The unnamed code was used to compute the gap between filled and empty levels, maximum atomic spin moment and distance to the site's neighbours of 13 cadmium-doped crystals that contain oxygen with r2SCAN+rVV10. The table collects the results.

```
crystal     crystal structure                      defect  gap between filled and empty levels (eV)  max. spin moment of an atom (μB)  mean distance to neighbours (Å)
MgAl2O4                  Cmcm  Cd-doped, cell of 70 atoms                                      0.35                              0.28                             2.15
YCuO2                    R-3m  Cd-doped, cell of 28 atoms                                      0.05                              0.12                             2.19
ScAlGaInO6                 R3  Cd-doped, cell of 40 atoms                                      0.00                              0.13                             2.20
YAlO3                    Pnma  Cd-doped, cell of 40 atoms                                      0.09                              0.18                             2.13
ZnAl2O4                spinel  Cd-doped, cell of 56 atoms                                      0.00                              0.12                             2.17
Ta2O5                    C2/c  Cd-doped, cell of 28 atoms                                      0.53                              1.14                             2.23
LiTaO3                    R3c  Cd-doped, cell of 40 atoms                                      0.00                              0.32                             2.12
Si2N2O                 Cmc2_1  Cd-doped, cell of 40 atoms                                      0.17                              0.50                             2.12
ScVO4                  I4_1/a  Cd-doped, cell of 24 atoms                                      1.43                              0.71                             2.28
Zn2GaNO2               Cmc2_1  Cd-doped, cell of 36 atoms                                      0.17                              0.32                             2.16
LaYAl2O6                  R32  Cd-doped, cell of 40 atoms                                      0.00                              0.13                             2.14
MoO3                   P2_1/m  Cd-doped, cell of 32 atoms                                      0.77                              1.59                             2.19
Li2O                     Pnma  Cd-doped, cell of 48 atoms                                      0.43                              0.16                             2.34
```

As a rule, the gap between filled and empty levels goes up with the maximum atomic spin moment. It is a tendency, not a law. The tendency does not hold for Cd-doped LiTaO3 and Cd-doped Li2O. With 0.32 μB against 0.16 μB, Cd-doped LiTaO3 has the larger maximum atomic spin moment, but with 0.00 eV against 0.43 eV, its gap between filled and empty levels is smaller.